### Table of transverse speed of sound, estimated Vickers hardness and mean nearest-neighbour distance for crystals that contain germanium

The table lists transverse speed of sound, estimated Vickers hardness and mean nearest-neighbour distance for 10 crystals that contain germanium. All values were calculated at the PBEsol level with the unnamed plane-wave code.

| crystal | structure | transverse speed of sound (km/s) | estimated Vickers hardness (GPa) | mean nearest-neighbour distance (Å) |
|---|---|---|---|---|
| Si3Ge3N8 | R-3m | 6.230 | 32 | 1.8367 |
| Si9Ge2Sn | P31m | 4.044 | 8 | 2.3843 |
| Ge3Sn3N8 | R-3m | 4.040 | 17 | 2.0379 |
| Ge5SnN8 | I-4 | 3.743 | 13 | 1.8568 |
| SiGe4SnN8 | Pm | 3.639 | 10 | 1.8240 |
| SiGe3Sn2N8 | Pm | 3.309 | 9 | 1.8383 |
| SiGe7 | Pmn2_1 | 3.104 | 7 | 2.4261 |
| SiGe11 | P3m1 | 3.056 | 7 | 2.4386 |
| Ge7Sn | Pmn2_1 | 2.715 | 6 | 2.4795 |
| Ge3Sn | Fmm2 | 2.285 | 4 | 2.5153 |

Of all entries, Si3Ge3N8 has the highest transverse speed of sound, 6.230 km/s. Ge3Sn has the lowest one, 2.285 km/s. In this table, transverse speed of sound and estimated Vickers hardness tend to rise together. Si9Ge2Sn and Ge5SnN8 go against this tendency. Si9Ge2Sn has the higher transverse speed of sound (4.044 km/s against 3.743 km/s), but its estimated Vickers hardness is lower (8 GPa against 13 GPa). Averaged over the 5 crystals that contain nitrogen, the transverse speed of sound is 4.192 km/s. For the rest it is 3.041 km/s.